For 6 crystals of space group Fd-3m, the lattice parameter a and density were computed at the PBEsol+U level with Quantum ESPRESSO 7.5. The results are collected in the table. The column of mean atomic masses is taken from the formulas and does not stem from the calculations.

| crystal | mean atomic mass (u) | a (Å) | density (g/cm³) |
|---|---|---|---|
| CO2 | 14.7 | 6.305 | 2.3 |
| SiO2 | 20.0 | 7.418 | 2.0 |
| GeO2 | 34.9 | 7.937 | 2.8 |
| TiO2 | 26.6 | 8.347 | 1.8 |
| SnO2 | 50.2 | 8.860 | 2.9 |
| TiS2 | 37.3 | 9.729 | 3.2 |

Among the crystals listed, TiS2 has the largest lattice parameter a, at 9.729 Å, and CO2 the smallest, at 6.305 Å. The mean atomic mass is mostly higher where the lattice parameter a is larger. This tendency is not followed by TiO2 and GeO2. Although TiO2 has the larger lattice parameter a (8.347 Å against 7.937 Å), its mean atomic mass is lower (26.6 u against 34.9 u).